# Computed distance to the site's neighbours and change in volume per atom for arsenic-doped crystals

Below are 14 arsenic-doped crystals. Their distance to the site's neighbours and change in volume per atom were calculated with GFN1-xTB. The program was tblite.

| crystal | crystal structure | defect | mean distance to neighbours (Å) | change in volume (%) |
|---|---|---|---|---|
| CoSi2 | fluorite | As-doped, cell of 24 atoms | 2.33 | -0.366 |
| SiGe | P2_1/m | As-doped, −1.2% biaxial strain in the (001) plane, cell of 32 atoms | 2.51 | 0.219 |
| SiGe4Sn | P3m1 | As-doped, cell of 24 atoms | 2.60 | -0.595 |
| Si5Ge3 | P3m1 | As-doped, cell of 32 atoms | 2.50 | -0.699 |
| AlIn2P3 | P3m1 | As-doped, cell of 24 atoms | 2.63 | 0.098 |
| Al2Ga2SbP3 | R3m | As-doped, cell of 32 atoms | 2.42 | -1.068 |
| Ge3C | P-3m1 | As-doped, cell of 32 atoms | 2.44 | 0.329 |
| W4Se5S3 | Cm | As-doped, cell of 24 atoms | 2.55 | -2.807 |
| SiGe5Sn2 | P3m1 | As-doped, cell of 32 atoms | 2.51 | -1.318 |
| Si4Ge5Sn | Imm2 | As-doped, cell of 30 atoms | 2.49 | -0.951 |
| BP | I-4m2 | As-doped, +1.6% biaxial strain in the (001) plane, cell of 32 atoms | 2.04 | 0.301 |
| PtS | P4_2/mmc | As-doped, −1% biaxial strain in the (001) plane, cell of 32 atoms | 2.38 | 0.405 |
| SiGe5 | R3 | As-doped, cell of 24 atoms | 2.57 | 0.688 |
| WMoS4 | P-6m2 | As-doped, cell of 24 atoms | 2.54 | -2.599 |

There is no clear link between the change in volume per atom and the distance to the site's neighbours in this set. As-doped SiGe5 has the largest change in volume per atom, with 0.688 %. As-doped W4Se5S3 has the smallest, with -2.807 %.